Below are 11 crystals of space group C2. The volume per atom, density and band gap shown for them are PBEsol results from GPAW.

<table>
<tr><th>crystal</th><th>volume per atom (Å³)</th><th>density (g/cm³)</th><th>band gap (eV)</th></tr>
<tr><td>Mg2Ag4SiGeTe8</td><td>30.575</td><td>5.436</td><td>0.4</td></tr>
<tr><td>AlGaCdTe2S2</td><td>26.764</td><td>4.684</td><td>1.2</td></tr>
<tr><td>Ga2Ag2TeSe3</td><td>25.732</td><td>5.805</td><td>0.2</td></tr>
<tr><td>Si2Se3S</td><td>24.484</td><td>3.675</td><td>2.3</td></tr>
<tr><td>SiGe4Sn</td><td>21.463</td><td>5.639</td><td>0.3</td></tr>
<tr><td>Li6HS2Br</td><td>17.391</td><td>1.782</td><td>3.1</td></tr>
<tr><td>HfTiSi3Ge</td><td>15.295</td><td>6.934</td><td>0.0</td></tr>
<tr><td>Ti2SiGe3</td><td>15.093</td><td>6.266</td><td>0.0</td></tr>
<tr><td>Ta3Si5Ge</td><td>14.606</td><td>9.549</td><td>0.0</td></tr>
<tr><td>W2MoSi3Ge3</td><td>14.107</td><td>10.015</td><td>0.0</td></tr>
<tr><td>Li3AgPt2H4</td><td>10.141</td><td>8.562</td><td>0.0</td></tr>
</table>

Now compare the band gap with the density. Crystals whose band gap is larger mostly have a lower density. This is a tendency, not a strict rule. Look at the 3 crystals that contain sulfur. On average their band gap is 2.2 eV. For the rest it is 0.1 eV.

Whether all of these crystals can be made is a separate question. Calculations like these do not answer it. Some of the crystals exist only on paper.